Here the refractive index and density of 8 crystals with the zinc-blende structure are shown. Each value was calculated in the unnamed code, with PBE as the method.

\begin{tabular}{lrr}
\hline
crystal & long-wavelength refractive index & density (g/cm³) \\
\hline
AgI & 2.3 & 5.4 \\
BAs & 3.1 & 5.1 \\
BeSe & 2.5 & 4.2 \\
ZnS & 2.4 & 4.0 \\
GaP & 3.3 & 4.0 \\
AlAs & 3.1 & 3.6 \\
BeS & 2.3 & 2.4 \\
AlP & 2.8 & 2.3 \\
\hline
\end{tabular}

The density does not follow the refractive index in any clear way for the crystals listed here. The lowest density in this set, 2.3 g/cm³, belongs to AlP, and the highest density, 5.4 g/cm³, belongs to AgI.